Table of band gap and effective electron mass for crystals that contain tantalum

We ran LDA calculations in GPAW 26.7.0 for 7 crystals that contain tantalum, and the table gives their band gap and effective electron mass. The geometries were taken from an earlier relaxation with r2SCAN. The column for mean atomic mass is taken from the formula, not from the calculations.

| crystal | mean atomic mass (u) | band gap (eV) | electron mass (mₑ) |
|---|---|---|---|
| RbTaN2 (R-3m) | 74 | 0.890 | 0.4 |
| TaNb2VO10 (Pm) | 41 | 0.950 | 1.1 |
| LiTaN2 (R-3m) | 54 | 1.125 | 0.5 |
| Li7TaAs4 (C2/c) | 44 | 1.574 | 0.7 |
| LaTaO4 (Cmmm) | 64 | 2.269 | 0.8 |
| TaTl3O4 (I-43m) | 107 | 2.405 | 0.5 |
| NaLiTa2O6 (R3) | 49 | 4.529 | 2.3 |

NaLiTa2O6 tops the table in effective electron mass with 2.3 mₑ, while RbTaN2 comes last with 0.4 mₑ. In most pairs, the crystal with the higher mean atomic mass has the smaller effective electron mass.

An exception appears with LaTaO4 (mean atomic mass 64 u, effective electron mass 0.8 mₑ) and LiTaN2 (mean atomic mass 54 u, effective electron mass 0.5 mₑ): the crystal with the higher mean atomic mass, LaTaO4, has the larger effective electron mass. For the 4 crystals that contain oxygen, the mean effective electron mass is 1.2 mₑ. For all other crystals it is 0.5 mₑ.